## Calculated minimum direct gap, electron affinity and mean nearest-neighbour distance for films that contain silver

For 11 films that contain silver, the table gives the minimum direct gap, electron affinity and mean nearest-neighbour distance. These values come from calculations with r2SCAN, carried out in VASP.

| crystal | crystal structure | film | minimum direct gap (eV) | electron affinity (eV) | mean nearest-neighbour distance (Å) |
|---|---|---|---|---|---|
| Ag2SO4(010) | Fddd | 14.2 Å | 1.89 | 4.663 | 1.732 |
| BaAgAs(11-20) | P6_3/mmc | 4.5 Å | 1.01 | 2.436 | 2.778 |
| InAgS2(110) | I-42d | 4.2 Å | 2.55 | 3.909 | 2.419 |
| InAgSe2(11-20) | P3m1 | 4.3 Å | 2.28 | 3.821 | 2.525 |
| AgReO4(001) | I4_1/a | 5.7 Å | 2.39 | 5.089 | 1.861 |
| AgInTe2(110) | I-42d | 4.5 Å | 1.99 | 3.678 | 2.722 |
| Ag2O(111) | Pn-3m | 5.6 Å | 0.84 | 4.566 | 2.063 |
| AgGaS2(110) | I-42d | 8.0 Å | 2.23 | 4.055 | 2.297 |
| KAgBr2(10-10) | P-3m1 | 14.7 Å | 2.69 | 3.053 | 2.946 |
| Ag3PS4(100) | Pmn2_1 | 11.3 Å | 2.17 | 3.644 | 2.215 |
| Ag2S(010) | Cmcm | 10.4 Å | 1.72 | 4.357 | 2.415 |

Of all the crystals listed, KAgBr2(10-10) has the largest mean nearest-neighbour distance (2.946 Å) and Ag2SO4(010) the smallest (1.732 Å). On the whole, crystals with a larger electron affinity have a smaller mean nearest-neighbour distance, though there are exceptions. The tendency does not always hold. For InAgS2(110) the electron affinity is 3.909 eV, for Ag3PS4(100) it is 3.644 eV. The mean nearest-neighbour distance of InAgS2(110) is 2.419 Å, which is larger than the 2.215 Å of Ag3PS4(100).